Computed densities of states near the Fermi level of crystals of space group C2/m that contain platinum

For 8 crystals of space group C2/m that contain platinum, the densities of states near the Fermi level given below were calculated with PBEsol using FLEUR. The mean atomic mass is not a result of the calculations. It follows from the formula.

```
crystal  mean atomic mass (u)  DOS within 0.2 eV of the Fermi level (states/eV per atom)
Cu3Pt                   96.43                                                        0.4
Al2PtRh                 87.99                                                        0.6
Zr4ZnPt                104.23                                                        0.7
FeCoPt                 103.29                                                        0.9
CoPt2Rh                138.00                                                        1.4
Ni2PdPt                104.72                                                        1.5
Pd2Pt3                 159.62                                                        1.8
PdPt4                  177.35                                                        1.8
```

A higher mean atomic mass tends to go with a higher density of states near the Fermi level in this table. For Cu3Pt and Al2PtRh, the mean atomic mass is 96.43 u and 87.99 u, and the density of states near the Fermi level is 0.4 states/eV per atom and 0.6 states/eV per atom. Here the crystal with the higher mean atomic mass has the lower density of states near the Fermi level, against the tendency. Zr4ZnPt and Ni2PdPt show that a similar mean atomic mass need not mean a similar density of states near the Fermi level. The mean atomic masses are 104.23 u and 104.72 u, the densities of states near the Fermi level 0.7 states/eV per atom and 1.5 states/eV per atom.